## Crystals that contain aluminium: volume per atom and formation energy

The table below lists the volume per atom and formation energy of 9 crystals that contain aluminium, calculated with PBEsol in VASP. No calculation was needed for the mean atomic mass, which is obtained from the formula.

```
crystal,structure,volume per atom (Å³),mean atomic mass (u),formation energy (eV/atom)
AlIn5SbAs3P2,Cm,27.22,84.1,-0.19
HfAl2,P6_3/mmc,16.92,77.5,-0.45
Sc2AlAuGe2,Pmm2,17.60,76.5,-0.61
AlPd,CsCl type,14.09,66.7,-0.90
ScAl4Ni3,Im-3m,13.58,41.1,-0.32
LaAl2Cu3O6,C2/m,12.07,40.0,-2.09
Sc2AlGaInN5,C2/m,10.54,37.1,-1.06
ScAl2InN4,Ama2,12.51,33.7,-1.13
MgAl4GeN6,Cm,10.90,24.1,-1.22
```

On the whole, the volume per atom is larger where the mean atomic mass is higher. The trend does not hold everywhere. Compare HfAl2 and Sc2AlAuGe2, with a mean atomic mass of 77.5 u and 76.5 u respectively. Although HfAl2 has the higher mean atomic mass, its volume per atom of 16.92 Å³ is smaller than the 17.60 Å³ found for Sc2AlAuGe2.

Of the crystals in the table, 3 contain nitrogen. Their mean volume per atom is 11.32 Å³, whereas that of the rest is 16.91 Å³. At the top of the range for volume per atom is AlIn5SbAs3P2, with 27.22 Å³. At the bottom is Sc2AlGaInN5, with 10.54 Å³.

Not all of these crystals are necessarily obtainable in practice. Some exist only on paper, and calculations like these cannot settle the question.